This table gives calculated maximum atomic spin moment and lattice parameter c for 14 crystals of the WC type. The calculations used PBE and were run in VASP.

| crystal | max. spin moment of an atom (μB) | c (Å) |
|---|---|---|
| TbTe | 5.70 | 4.102 |
| FePd | 2.91 | 4.329 |
| FePt | 2.88 | 4.365 |
| FeNi | 2.52 | 4.129 |
| ErLu | 2.40 | 5.659 |
| CoRh | 1.94 | 4.198 |
| HfFe | 1.45 | 3.934 |
| TmSc | 1.21 | 5.506 |
| HfV | 1.14 | 4.462 |
| NiPd | 0.85 | 4.225 |
| NiPt | 0.81 | 4.247 |
| NiAg | 0.23 | 4.448 |
| NiCu | 0.18 | 4.167 |
| TiAl | 0.03 | 4.645 |

The range of maximum atomic spin moment runs from 0.03 μB for TiAl up to 5.70 μB for TbTe. The maximum atomic spin moment and the lattice parameter c show no clear relation in this table. Here a single element moves down its group: FeNi 2.52 μB, FePd 2.91 μB, FePt 2.88 μB. The maximum atomic spin moment does not follow a single direction.